Below are lattice parameter c, Poisson's ratio and elastic constant C33 for 13 crystals of space group I-42m. The values were computed with PET-MAD-S 1.6+D3(BJ), using UPET 0.3.1.

| crystal | c (Å) | Poisson's ratio | C33 (GPa) |
|---|---|---|---|
| CdAg2SnTe4 | 13.0254 | 0.394 | 50.8 |
| AlCd2AgTe4 | 12.5122 | 0.359 | 53.4 |
| AlAgHg2Te4 | 12.5061 | 0.370 | 52.5 |
| AlCd2AgSe4 | 11.4659 | 0.365 | 63.1 |
| Li2GaInS4 | 11.3303 | 0.302 | 62.0 |
| GaCd2CuS4 | 11.2288 | 0.360 | 94.5 |
| GaCd2AgS4 | 10.8919 | 0.378 | 71.0 |
| AlCd2AgS4 | 10.8698 | 0.375 | 72.8 |
| CdCu2SiSe4 | 10.7939 | 0.342 | 79.1 |
| Li2AgPSe4 | 10.6031 | 0.344 | 42.8 |
| Zn2GaCuS4 | 10.5661 | 0.318 | 104.9 |
| Be2GaCuS4 | 10.1399 | 0.277 | 136.0 |
| Al2GaBN4 | 8.2857 | 0.228 | 350.2 |

Elastic constant C33 ranges from 42.8 GPa for Li2AgPSe4 to 350.2 GPa for Al2GaBN4. Crystals with a higher elastic constant C33 mostly have a smaller lattice parameter c.

Against the tendency: elastic constant C33 63.1 GPa for AlCd2AgSe4 and 42.8 GPa for Li2AgPSe4, lattice parameter c 11.4659 Å and 10.6031 Å. The lattice parameter c of AlCd2AgSe4 is thus larger despite its higher elastic constant C33. The mean elastic constant C33 is 58.1 GPa among the 7 crystals that contain silver and 137.8 GPa among the others.